Computed minimum direct gaps for a set of crystals of two elements

Below we give the minimum direct gaps for 18 crystals of two elements, as calculated with LDA in Elk. The geometries stem from an earlier relaxation at the r2SCAN level. We obtain the mean atomic mass from the chemical formula, not from the calculations.

\begin{tabular}{lrr}
\hline
crystal & mean atomic mass (u) & minimum direct gap (eV) \\
\hline
LiF (rock salt) & 13 & 9.2 \\
SiO2 (rutile) & 20 & 5.5 \\
CaF2 (Pnma) & 26 & 7.4 \\
TiO2 (rutile) & 27 & 1.8 \\
SrH2 (fluorite) & 30 & 2.5 \\
Ca3P2 (P-3m1) & 36 & 1.9 \\
CaCl2 (Pnnm) & 37 & 5.2 \\
Si3Ge (P3m1) & 39 & 0.6 \\
BaH2 (fluorite) & 46 & 1.7 \\
SiGe (P-6m2) & 50 & 0.4 \\
ZrS2 (P4\_2/nmc) & 52 & 0.8 \\
RuSi (P2\_13) & 65 & 0.3 \\
Cu2Se (Pn-3m) & 69 & 1.6 \\
CsCl (CsCl type) & 84 & 4.8 \\
Bi2O3 (P-3m1) & 93 & 1.6 \\
CdSe (wurtzite) & 96 & 0.3 \\
GeTe (R3m) & 100 & 0.8 \\
CdTe (wurtzite) & 120 & 0.4 \\
\hline
\end{tabular}

The minimum direct gap and the mean atomic mass run in opposite directions: where the minimum direct gap is larger, the mean atomic mass is usually lower. The trend does not hold for CsCl and Si3Ge. Although the minimum direct gap of CsCl is larger (4.8 eV against 0.6 eV), its mean atomic mass is higher (84 u against 39 u).

We find a further counterexample in Bi2O3 and SiGe. With 1.6 eV, Bi2O3 has the larger minimum direct gap, while SiGe reaches 0.4 eV. The mean atomic mass of Bi2O3, however, is higher, at 93 u compared with 50 u for SiGe. For the 3 entries that contain calcium, the average minimum direct gap comes to 4.8 eV, while the remaining entries average 2.2 eV.